Below are the minimum optical phonon frequency, formation energy and maximum zone-centre phonon frequency without LO shift of 19 crystals that contain beryllium, all calculated with MACE-MPA-0 using MACE.

| crystal | structure | min. optical phonon at Γ (cm⁻¹) | formation energy (eV/atom) | max. phonon at Γ, no LO shift (cm⁻¹) |
|---|---|---|---|---|
| BeAu4Se6 | R-3m | -98.07 | -0.04 | 236.04 |
| Be2PbS3 | P-3m1 | -292.34 | -0.36 | 323.84 |
| BeNiCu2 | P4/mmm | 148.84 | -0.09 | 334.79 |
| Zn2Be | Amm2 | 66.40 | 0.15 | 368.68 |
| Be2Ge | antifluorite | 288.55 | 0.25 | 404.73 |
| BePbS2 | R3m | 50.67 | -0.52 | 426.70 |
| Be2CoNi | Heusler | 226.40 | -0.38 | 443.96 |
| BeAl2Ni3 | Cmmm | 120.15 | -0.56 | 448.05 |
| Be3InSb2P | P-6m2 | -259.02 | 0.08 | 494.88 |
| HfBe2Co | Heusler | 131.58 | -0.12 | 510.17 |
| BeHgS2 | R3m | 67.01 | -0.44 | 558.50 |
| BeHg2SeS2 | P3m1 | 19.78 | -0.31 | 559.66 |
| Be4CdTeS4 | R3m | 42.04 | -0.70 | 587.94 |
| Be3HgO4 | I-42m | 140.87 | -1.99 | 664.30 |
| BeCd3O4 | Cm | -291.22 | -1.41 | 690.09 |
| TiBe2GeO6 | R3 | 116.44 | -2.43 | 710.45 |
| BeO | wurtzite | 304.92 | -2.88 | 852.59 |
| ZnBe3O4 | Amm2 | 106.08 | -2.43 | 878.74 |
| BeSO4 | F-43m | -160.62 | -1.94 | 1145.84 |

In this set, Be2Ge has the highest formation energy and BeO the lowest formation energy, with values of 0.25 eV/atom and -2.88 eV/atom. Crystals with a higher formation energy mostly have a lower maximum zone-centre phonon frequency without LO shift. The tendency does not hold for Be3InSb2P and Be2PbS3. With 0.08 eV/atom against -0.36 eV/atom, Be3InSb2P has the higher formation energy, but its maximum zone-centre phonon frequency without LO shift, 494.88 cm⁻¹, is higher than that of Be2PbS3, 323.84 cm⁻¹. The 6 crystals that contain oxygen have a mean formation energy of -2.18 eV/atom, the others a mean of -0.23 eV/atom. Negative values in the table below stand for imaginary frequencies. Where one appears, the structure is not stable in the form given.